# Results for crystals of space group R-3m: calculated band gaps

Listed below are the band gaps of 6 crystals of space group R-3m, as obtained from calculations at the rev-vdW-DF2 level with CP2K. All structures were first relaxed using LDA, and the present calculations were performed on these relaxed structures. The mean atomic mass is determined by the formula of each crystal and is therefore independent of the calculations.

| crystal | band gap (eV) | mean atomic mass (u) |
|---|---|---|
| ScAlN2 | 0.701 | 24.99 |
| ScInN2 | 1.890 | 46.95 |
| ScGaN2 | 1.435 | 35.67 |
| TaVC2 | 0.000 | 63.98 |
| ScBN2 | 0.000 | 20.95 |
| HgPbS2 | 0.000 | 117.98 |

Along the series ScBN2 0.000 eV, ScAlN2 0.701 eV, ScGaN2 1.435 eV, ScInN2 1.890 eV, in which one element moves down a group of the periodic table, the band gap rises at each step. No consistent tendency in the mean atomic mass can be read from the band gap for this set of crystals.